Computed mean nearest-neighbour distance and elastic constant C13 of selected crystals of space group I-4m2 that contain arsenic

The following table gives calculated mean nearest-neighbour distance and elastic constant C13 for 10 crystals of space group I-4m2 that contain arsenic. The calculations used PET-OMAD-S and were carried out with UPET.

| crystal | mean nearest-neighbour distance (Å) | C13 (GPa) |
|---|---|---|
| Al2InAsN2 | 2.074 | 102.40 |
| Ga2InAs3 | 2.492 | 46.44 |
| Ga3BiAs2 | 2.518 | 41.30 |
| GaB2SbAs2 | 2.208 | 63.84 |
| In7SbAs6 | 2.655 | 40.52 |
| Al2GaAs3 | 2.457 | 49.82 |
| In3AsN2 | 2.264 | 83.90 |
| In5AsP2N2 | 2.357 | 66.58 |
| In3As2P | 2.596 | 44.55 |
| AlIn2SbAs2 | 2.597 | 41.50 |

In general, a higher elastic constant C13 is accompanied by a smaller mean nearest-neighbour distance, with some exceptions. The tendency does not hold for In3AsN2 and GaB2SbAs2. Although the elastic constant C13 of In3AsN2 is higher (83.90 GPa compared with 63.84 GPa), its mean nearest-neighbour distance, 2.264 Å, is larger than that of GaB2SbAs2, 2.208 Å. Within the table, the mean nearest-neighbour distance is largest for In7SbAs6, at 2.655 Å, and smallest for Al2InAsN2, at 2.074 Å.